### Computed maximum atomic spin moment and maximum gap near the Fermi level for point defects in crystals that contain potassium

The table lists the maximum atomic spin moment and maximum gap near the Fermi level of 7 point defects in crystals that contain potassium, calculated with SCAN in VASP. Before these calculations, the structures were relaxed with r2SCAN.

```
crystal    crystal structure                                     defect  max. spin moment of an atom (μB)  max. gap near the Fermi level (eV)
KNa2AsO4               I-42m                 Sn-doped, cell of 32 atoms                             0.190                               3.660
KLaSiS4               P2_1/m                                   12.5% Cl                             0.191                               1.144
K2TaNbO6               Fm-3m               Ta vacancy, cell of 39 atoms                             0.523                               1.315
K3TaNb2O9                 Cm                                    11.1% N                             0.618                               0.906
KIF4                  I4/mcm                  S-doped, cell of 24 atoms                             0.448                               2.318
KNa4Cl5                 R-3m                 Cd-doped, cell of 30 atoms                             0.377                               3.239
K3TaO8                 I-42m  K vacancy (4-fold site), cell of 23 atoms                             0.110                               3.816
```

The maximum gap near the Fermi level was largest for the K vacancy in K3TaO8, with 3.816 eV, and smallest for K3TaNb2O9 with 11.1% N, with 0.906 eV. In general, the maximum atomic spin moment was smaller where the maximum gap near the Fermi level was larger. An exception appeared between S-doped KIF4 and KLaSiS4 with 12.5% Cl. The maximum gap near the Fermi level was 2.318 eV for S-doped KIF4 and 1.144 eV for KLaSiS4 with 12.5% Cl, but the maximum atomic spin moment was 0.448 μB and 0.191 μB, so the maximum atomic spin moment of S-doped KIF4 was larger.